Listed below are mean nearest-neighbour distance and band gap for 7 crystals that contain bromine. None of the values is measured, since all come from PBEsol calculations in GPAW.

| crystal | structure | mean nearest-neighbour distance (Å) | band gap (eV) |
|---|---|---|---|
| Ba2IBrF2 | P2_1/m | 2.901 | 4.021 |
| CsSnI2Br | Pmmm | 3.223 | 1.330 |
| Cs2SI3Br3 | R3m | 2.878 | 0.776 |
| LiAg2Br3 | Cmmm | 2.793 | 0.706 |
| K2Li2AsBr | R3m | 2.873 | 0.308 |
| BaPBr | Cc | 2.703 | 0.262 |
| Mg2GePBr3 | P4/mmm | 2.707 | 0.000 |

Where the band gap is larger, the mean nearest-neighbour distance is usually larger as well. One exception concerns Ba2IBrF2 and CsSnI2Br. Of the two, Ba2IBrF2 has the larger band gap, at 4.021 eV compared with 1.330 eV. Its mean nearest-neighbour distance of 2.901 Å is nevertheless smaller than the 3.223 Å found for CsSnI2Br. CsSnI2Br shows the largest mean nearest-neighbour distance in the table, with 3.223 Å. BaPBr lies at the other end, with 2.703 Å. The band gaps reported here come from PBEsol. They are usually smaller than measured values.